## Calculated density of states near the Fermi level, change in volume per atom, substitution energy and distance to the site's neighbours of point defects in crystals that contain platinum

For each of 10 point defects in crystals that contain platinum, the table shows the density of states near the Fermi level, change in volume per atom, substitution energy and distance to the site's neighbours. These are calculated values (rVV10, the unnamed code).

```
crystal     crystal structure                      defect  DOS within 0.4 eV of the Fermi level (states/eV per atom)  change in volume (%)  substitution energy (eV)  mean distance to neighbours (Å)
TiNb2PtS8                P3m1  Zr-doped, cell of 48 atoms                                                      0.396                   0.8                      -1.4                           2.5686
VPt3S8                  P-3m1  Nb-doped, cell of 36 atoms                                                      0.414                   1.5                      -0.8                           2.5095
Pt5Se8S2                   Cm  Cr-doped, cell of 30 atoms                                                      0.225                  -0.3                      -0.2                           2.5299
PtSe2               CdI2 type  Ta-doped, cell of 54 atoms                                                      0.329                   1.3                      -0.2                           2.6493
Pt5Te2Se8                C2/m   S-doped, cell of 30 atoms                                                      0.336                  -0.5                      -0.1                           2.4770
PdPt5Se12                C2/m  Br-doped, cell of 36 atoms                                                      0.282                   0.7                      -0.1                           2.7771
Zr3PtTe4S4                 Pm  Br-doped, cell of 24 atoms                                                      0.273                   1.6                      -0.1                           3.0112
PtSnSe4                 P-3m1  Ga-doped, cell of 24 atoms                                                      0.223                  -2.8                       0.0                           2.6779
TaPt3Se4S4               P3m1   I-doped, cell of 36 atoms                                                      0.263                   2.2                       0.3                           3.0451
HfPtTe2Se2               P3m1  Bi-doped, cell of 24 atoms                                                      0.364                  -0.2                       0.5                           2.7819
```

On the whole, the substitution energy and the distance to the site's neighbours rise together, though not in every case. S-doped Pt5Te2Se8 and Zr-doped TiNb2PtS8 are an exception. S-doped Pt5Te2Se8 has a higher substitution energy than Zr-doped TiNb2PtS8 (-0.1 eV and -1.4 eV), but a smaller distance to the site's neighbours (2.4770 Å and 2.5686 Å).

Ga-doped PtSnSe4 and Br-doped Zr3PtTe4S4 are another exception. Ga-doped PtSnSe4 has the higher substitution energy (0.0 eV against -0.1 eV), yet its distance to the site's neighbours is smaller than that of Br-doped Zr3PtTe4S4: 2.6779 Å against 3.0112 Å. By distance to the site's neighbours, I-doped TaPt3Se4S4 comes out on top with 3.0451 Å and S-doped Pt5Te2Se8 at the bottom with 2.4770 Å. Defect energies refer to neutral defects, with atoms exchanged with the pure elements.